The table below lists density, estimated Vickers hardness and mean nearest-neighbour distance for 7 crystals that contain aluminium, calculated with PW91 in SIESTA 5.4.2.

| crystal | structure | density (g/cm³) | estimated Vickers hardness (GPa) | mean nearest-neighbour distance (Å) |
|---|---|---|---|---|
| GaAlN2 | P3m1 | 4.59 | 16 | 1.9290 |
| Al3P2N | I-4m2 | 2.55 | 8 | 2.1911 |
| Al3As2N | I-4m2 | 3.67 | 7 | 2.2456 |
| Al4As3P | Cm | 3.27 | 6 | 2.4435 |
| AlIn2SbP2 | I-4m2 | 4.43 | 4 | 2.5649 |
| AlIn2SbAs2 | I-4m2 | 4.93 | 4 | 2.6415 |
| GaAlSb2 | P3m1 | 4.65 | 4 | 2.6978 |

Estimated Vickers hardness generally runs against mean nearest-neighbour distance: crystals whose mean nearest-neighbour distance is larger mostly have a lower estimated Vickers hardness. The 3 entries that contain nitrogen have an average estimated Vickers hardness of 10 GPa, compared with 4 GPa for all other entries.